The values of density and volume per atom in this table are calculated, not measured. They come from PET-OMat-S runs in UPET 0.3.1 for 17 crystals of space group Immm. The column of mean atomic mass comes from the formula, not from the calculations.

| crystal | density (g/cm³) | mean atomic mass (u) | volume per atom (Å³) |
|---|---|---|---|
| Mn3Fe6Si2Ge | 7.862 | 52.4 | 11.07 |
| Hf2VC3 | 10.774 | 74.0 | 11.40 |
| Zn2CdO3 | 7.057 | 48.5 | 11.42 |
| Fe2Ni | 8.199 | 56.8 | 11.50 |
| ZrTa2C3 | 11.527 | 81.5 | 11.74 |
| Sc2InN3 | 5.678 | 41.1 | 12.03 |
| Hf4TiC5 | 11.281 | 82.2 | 12.10 |
| Zn2Cu3 | 8.404 | 64.3 | 12.70 |
| Na2CuO2 | 3.476 | 28.3 | 13.52 |
| Mn2Pt | 11.756 | 101.7 | 14.36 |
| PtRu2 | 15.306 | 132.4 | 14.36 |
| BaY2PtO5 | 7.139 | 65.6 | 15.25 |
| PdPt2 | 17.772 | 165.5 | 15.47 |
| CoNi2Sn6 | 8.070 | 98.7 | 20.32 |
| ZnPb2Se3 | 7.505 | 119.4 | 26.43 |
| Ba2Mn2BiSb3 | 6.339 | 119.8 | 31.39 |
| Ba2Bi3 | 7.524 | 180.3 | 39.80 |

Where the volume per atom is larger, the mean atomic mass is mostly higher too. Na2CuO2 and Hf2VC3 do not fit the tendency. The volume per atom is 13.52 Å³ for Na2CuO2 and 11.40 Å³ for Hf2VC3. The mean atomic mass is 28.3 u for Na2CuO2 and 74.0 u for Hf2VC3, so the mean atomic mass of Na2CuO2 is lower. CoNi2Sn6 too goes against the tendency when set beside PtRu2. It has the larger volume per atom of the two, 20.32 Å³ compared with 14.36 Å³ for PtRu2. Its mean atomic mass, 98.7 u, is lower than the 132.4 u found for PtRu2. Of all entries, Ba2Bi3 shows the largest volume per atom (39.80 Å³). The smallest volume per atom belongs to Mn3Fe6Si2Ge (11.07 Å³). BaY2PtO5 and PdPt2 have nearly the same volume per atom, at 15.25 Å³ and 15.47 Å³. Their mean atomic mass differs clearly, at 65.6 u and 165.5 u. The mean volume per atom is 28.81 Å³ for the 3 crystals that contain barium. It is 14.17 Å³ for the remaining ones.